The following table gives calculated values of the mean nearest-neighbour distance and ionisation energy for 7 films that contain scandium. All calculations were carried out with PBEsol in VASP.

| crystal | crystal structure | film | mean nearest-neighbour distance (Å) | ionisation energy (eV) |
|---|---|---|---|---|
| ScAl2InN4(11-20) | P3m1 | 5.0 Å | 1.895 | 4.779 |
| Y2ScAlN4(11-20) | – | 8 Å, Al at the surface | 1.998 | 3.480 |
| ScAlN2(11-20) | R-3m | 7.6 Å | 2.011 | 3.706 |
| Sc2GaIn2N5(100) | – | 9 Å, Ga at the surface | 2.035 | 4.671 |
| Sc2O3(0001) | P-3m1 | 11.1 Å | 2.105 | 7.014 |
| YSc2In2N5(010) | Immm | 7.0 Å | 2.270 | 3.913 |
| ScNiSb(110) | half-Heusler | 8.5 Å | 2.516 | 3.896 |

Across these crystals, the mean nearest-neighbour distance did not follow the ionisation energy in any recognisable way. The mean nearest-neighbour distance ranged from 1.895 Å for ScAl2InN4(11-20) to 2.516 Å for ScNiSb(110).